The table lists the work function and density of states near the Fermi level of 15 films that contain silicon, calculated with revPBE in SIESTA. All calculations use structures previously relaxed with PBEsol.

| crystal | crystal structure | film | work function (eV) | DOS within 0.2 eV of the Fermi level (states/eV per atom) |
|---|---|---|---|---|
| ZrPtSi2(010) | Pmc2_1 | 6.9 Å | 2.3 | 0.7 |
| ZrTiCoSi2(100) | I-4m2 | 5.6 Å | 3.5 | 0.8 |
| NbIrSi(001) | Pnma | 10.9 Å | 4.0 | 0.7 |
| PdPtSiGe(010) | Pmc2_1 | 6.1 Å | 4.0 | 0.4 |
| Ni2SiGe(010) | Pmc2_1 | 5.6 Å | 4.0 | 0.7 |
| TiNbSi2Ge2(100) | C2 | 4.3 Å | 4.1 | 0.5 |
| Rh3Si2(0001) | P-3m1 | 5.0 Å | 4.2 | 0.6 |
| Pd2SiGe(100) | Pmn2_1 | 6.9 Å | 4.3 | 0.4 |
| Pd2Si(10-10) | P-62m | 22.4 Å | 4.4 | 0.2 |
| MoSi3C4(11-20) | P3m1 | 7.7 Å | 4.5 | 0.3 |
| PtIrSiGe(010) | P2_1/m | 7.2 Å | 4.5 | 0.5 |
| Si4GeC(010) | Imm2 | 3.7 Å | 4.5 | 0.4 |
| Pt2SiGe(010) | P2_1/m | 7.3 Å | 4.5 | 0.4 |
| CoPdSi2(001) | P2_1 | 4.6 Å | 4.5 | 0.5 |
| CoNiSi4(101) | P4/mmm | 9.2 Å | 4.9 | 0.2 |

As the density of states near the Fermi level increases, the work function mostly decreases. PtIrSiGe(010) and PdPtSiGe(010) run against this tendency: PtIrSiGe(010) has the higher density of states near the Fermi level (0.5 states/eV per atom against 0.4 states/eV per atom), yet its work function is larger, 4.5 eV against 4.0 eV.